## Outward shift of the neighbours and maximum shift of a host atom across point defects in crystals that contain iron

We calculated the outward shift of the neighbours and maximum shift of a host atom for 11 point defects in crystals that contain iron, using MEAM in LAMMPS 22 Jul 2025, and collected the results in the table that follows.

```
crystal	crystal structure	defect	mean outward shift of neighbours (Å)	max. shift of a host atom (Å)
FeCo	Cmmm	Fe-on-Co antisite, cell of 32 atoms	0.02	0.0
AlFe3	Cu3Au type	Al vacancy, cell of 31 atoms	0.01	0.0
Fe2Ni3	R-3m	Ni vacancy (next to 12 Ni), cell of 34 atoms	0.00	0.0
FeCoNi	P3m1	Ni-on-Fe antisite, cell of 27 atoms	-0.01	0.0
MnFeNi	I4mm	Mn vacancy, cell of 53 atoms	-0.01	0.0
FeCo2Ni	P3m1	Co vacancy (next to 9 Co and 3 Fe), cell of 35 atoms	-0.01	0.0
Fe3Pd	Cu3Au type	Pd vacancy, cell of 31 atoms	-0.01	0.0
FePt	R-3m	Pt vacancy, cell of 31 atoms	-0.02	0.0
FePd	R-3m	Pd vacancy, cell of 31 atoms	-0.03	0.0
Fe	bcc	Fe vacancy, cell of 31 atoms	-0.07	0.1
Fe6Co5Ni	Pmmm	Co vacancy (site 2 of 3), cell of 23 atoms	-0.14	0.1
```

If you sort by maximum shift of a host atom, the outward shifts of the neighbours tend to drop as you go, so a larger maximum shift of a host atom mostly goes with a smaller outward shift of the neighbours. The Fe-on-Co antisite in FeCo comes out with the largest outward shift of the neighbours in the table, 0.02 Å, while the Co vacancy in Fe6Co5Ni has the smallest, -0.14 Å.